**Maximum atomic spin moments for a set of crystals of three elements**

Below are calculated values of the maximum atomic spin moments for 11 crystals of three elements. The method is PBEsol, and the program is CP2K. The crystal structures had been relaxed with r2SCAN before these calculations. The mean atomic mass depends only on the formula, not on the calculations.

| crystal | max. spin moment of an atom (μB) | mean atomic mass (u) |
|---|---|---|
| YCrO3 (Pnma) | 2.985 | 37.8 |
| Fe6CoPt (P4/mmm) | 2.852 | 73.6 |
| NbVO4 (P2_1) | 1.997 | 34.6 |
| NbV3Se8 (C2/m) | 1.914 | 73.1 |
| SrNiO2 (Cmcm) | 1.395 | 44.6 |
| NaNiO2 (C2/m) | 0.726 | 28.4 |
| TiAl10W (P312) | 0.646 | 41.8 |
| LiV2O5 (Pmmn) | 0.601 | 23.6 |
| SrNi2O3 (Cmmm) | 0.339 | 42.2 |
| Sr3Ru2O7 (I4/mmm) | 0.000 | 48.1 |
| CaRuO3 (Pnma) | 0.000 | 37.8 |

In this table, the mean atomic mass and the maximum atomic spin moment show no clear relation.